Listed below are the Fermi velocities of 14 crystals with the fluorite structure. The values were calculated with Elk 10.4.9 at the LDA level. The crystal structures had been relaxed beforehand with PBEsol. The values of the mean atomic mass are derived from the composition alone and are not results of the calculations.

| crystal | mean Fermi velocity (×10⁵ m/s) | mean atomic mass (u) |
|---|---|---|
| NiW2 | 3.7 | 142.12 |
| GeSn2 | 9.4 | 103.35 |
| NiMo2 | 3.5 | 83.53 |
| ZrSe2 | 3.4 | 83.06 |
| BiO2 | 2.8 | 80.33 |
| LuH2 | 7.1 | 59.00 |
| RuSi2 | 5.5 | 52.41 |
| ZrS2 | 3.5 | 51.78 |
| SbO2 | 3.9 | 51.25 |
| CoSi2 | 7.6 | 38.37 |
| PO2 | 5.1 | 20.99 |
| VH2 | 3.5 | 17.65 |
| TiH2 | 1.9 | 16.63 |
| ScH2 | 5.5 | 15.66 |

A clear connection between Fermi velocity and mean atomic mass cannot be established from these data. The Fermi velocities range from 1.9 ×10⁵ m/s for TiH2 to 9.4 ×10⁵ m/s for GeSn2.